Calculated density of states near the Fermi level and mean nearest-neighbour distance for films that contain lead

This table reports calculated density of states near the Fermi level and mean nearest-neighbour distance for 8 films that contain lead. The calculations used r2SCAN in VASP.

| crystal | crystal structure | film | DOS within 0.2 eV of the Fermi level (states/eV per atom) | mean nearest-neighbour distance (Å) |
|---|---|---|---|---|
| GePb3C2(11-20) | P3m1 | 3.9 Å | 0.25 | 2.14 |
| GePb2C(11-20) | R3m | 6.1 Å | 0.32 | 2.19 |
| RhPb(10-10) | P6/mmm | 6.5 Å | 0.76 | 2.73 |
| RhPb2(101) | I4/mcm | 8.8 Å | 0.54 | 2.78 |
| Lu2Pd2Pb(100) | P4/mbm | 7.7 Å | 0.55 | 2.84 |
| LiPb(110) | – | 10 Å, Pb at the surface | 0.43 | 2.98 |
| CaCdPb(10-10) | P-62m | 13.3 Å | 0.32 | 3.08 |
| BaPb3(0001) | R-3m | 14.2 Å | 0.48 | 3.37 |

With 3.37 Å, BaPb3(0001) shows the largest mean nearest-neighbour distance of the crystals listed, whereas GePb3C2(11-20) shows the smallest mean nearest-neighbour distance, 2.14 Å. Sorting the crystals by density of states near the Fermi level does not produce any clear ordering in mean nearest-neighbour distance.